**Palladium-doped crystals compared by substitution energy, change in volume per atom and distance to the site's neighbours**

Using the unnamed code and r2SCAN+rVV10, the substitution energy, change in volume per atom and distance to the site's neighbours were calculated for 18 palladium-doped crystals, as listed in the table below.

| crystal | crystal structure | defect | substitution energy (eV) | change in volume (%) | mean distance to neighbours (Å) |
|---|---|---|---|---|---|
| Ru | fcc | Pd-doped, cell of 27 atoms | 0.233 | 0.31 | 2.71 |
| CaF2 | fluorite | Pd-doped, cell of 24 atoms | 9.200 | -0.25 | 2.34 |
| Hf3N4 | I-43d | Pd-doped, cell of 28 atoms | 8.304 | 0.39 | 2.39 |
| V3Cu2 | I4/mmm | Pd-doped, cell of 25 atoms | -0.671 | 1.06 | 2.73 |
| YGa5Co | P4/mmm | Pd-doped, cell of 28 atoms | -0.511 | 1.94 | 2.54 |
| Sb2S3 | Pnma | Pd-doped, cell of 40 atoms | 0.992 | -0.71 | 2.42 |
| Cu2ZnSnSe4 | I-42m | Pd-doped, cell of 32 atoms | 0.801 | 0.73 | 2.48 |
| CaRh2 | cubic Laves | Pd-doped, cell of 24 atoms | -0.439 | 0.35 | 2.68 |
| Fe | bcc | Pd-doped, cell of 32 atoms | -0.302 | 1.11 | 2.53 |
| SrCuAs | P6_3/mmc | Pd-doped, cell of 24 atoms | -0.506 | 0.85 | 2.51 |
| NiCu | P4/mmm | Pd-doped, cell of 32 atoms | -0.167 | 1.48 | 2.54 |
| CdSiP2 | I-42d | Pd-doped, cell of 40 atoms | 0.649 | -1.48 | 2.38 |
| AlPt3 | I4/mcm | Pd-doped, cell of 32 atoms | 0.122 | -0.04 | 2.75 |
| HgS | zinc blende | Pd-doped, cell of 32 atoms | 1.104 | -1.46 | 2.38 |
| MoS2 | P6_3/mmc | Pd-doped, cell of 54 atoms | 5.107 | 0.74 | 2.45 |
| NiO2 | CdI2 type | Pd-doped, cell of 54 atoms | 1.702 | 0.97 | 1.97 |
| ZnO | wurtzite | Pd-doped, cell of 36 atoms | 4.547 | 1.34 | 2.15 |
| Ti | hcp | Pd-doped, cell of 36 atoms | -0.748 | -0.70 | 2.88 |

Crystals with a larger distance to the site's neighbours mostly have a lower substitution energy. It does not hold for Pd-doped Ru and Pd-doped SrCuAs. Here the crystal with the larger distance to the site's neighbours, Pd-doped Ru (2.71 Å against 2.51 Å), is also the one whose substitution energy is higher (0.233 eV against -0.506 eV). Pd-doped AlPt3 and Pd-doped YGa5Co are a further exception. Pd-doped AlPt3 has the larger distance to the site's neighbours (2.75 Å against 2.54 Å), yet its substitution energy is higher (0.122 eV against -0.511 eV). The highest substitution energy belongs to Pd-doped CaF2, and the lowest to Pd-doped Ti. Take Pd-doped Hf3N4 and Pd-doped CdSiP2: their distance to the site's neighbours hardly differs (2.39 Å versus 2.38 Å), yet their substitution energy is 8.304 eV and 0.649 eV.

The defects are neutral, and their energies are for atoms exchanged with the pure elements.